The table lists the net spin moment per atom and band gap on the k-point mesh of 7 crystals of space group P3m1 that contain oxygen, as calculated with PBE+U in VASP. A gap below 0.1 eV counts as zero.

```
crystal      net moment per atom (μB)  gap on the k-point mesh (eV)
Zn7CdCo2O10                       0.3                           0.0
Sr6Cr5PtO18                       0.1                           0.0
Ba3MnOs2O9                        0.3                           0.6
MgCo4O5                           0.0                           1.1
LiYMn3O8                          0.7                           1.3
YV3AgO8                           0.2                           1.3
Ba6Ti5MnO18                       0.1                           1.8
```

The mean band gap on the k-point mesh is 1.2 eV for the 3 crystals that contain manganese and 0.6 eV for all others in the table. No systematic connection between the band gap on the k-point mesh and the net spin moment per atom can be made out from the values listed.